# Point defects in crystals that contain aluminium and their calculated gap between filled and empty levels and maximum atomic spin moment

For 8 point defects in crystals that contain aluminium, the gap between filled and empty levels and maximum atomic spin moment given below were obtained from PBE calculations performed in Quantum ESPRESSO 7.5. The crystal structures had been relaxed beforehand with PBEsol.

```
crystal  crystal structure                                                                      defect  gap between filled and empty levels (eV)  max. spin moment of an atom (μB)
Al3InN4              P-43m                                                In vacancy, cell of 31 atoms                                      0.68                             0.470
YAlO3                  R32                                            H interstitial, cell of 41 atoms                                      0.33                             0.081
Al3BN4               P-42m  Li interstitial, +2.4% biaxial strain in the (001) plane, cell of 33 atoms                                      0.06                             0.094
ScAl2N3               P3m1                                                Sc vacancy, cell of 23 atoms                                      0.05                             0.505
YAlN2                 P3m1                                                                     16.7% C                                      0.00                             0.417
GaAlN2              Pmc2_1                                                  Hg-doped, cell of 32 atoms                                      0.00                             0.176
Sc2AlN3             Cmc2_1                                                  Pb-doped, cell of 36 atoms                                      0.00                             0.102
ScAlO3                 R3c                                                Sc vacancy, cell of 39 atoms                                      0.00                             0.393
```

The gap between filled and empty levels shows no systematic dependence on the maximum atomic spin moment among these crystals.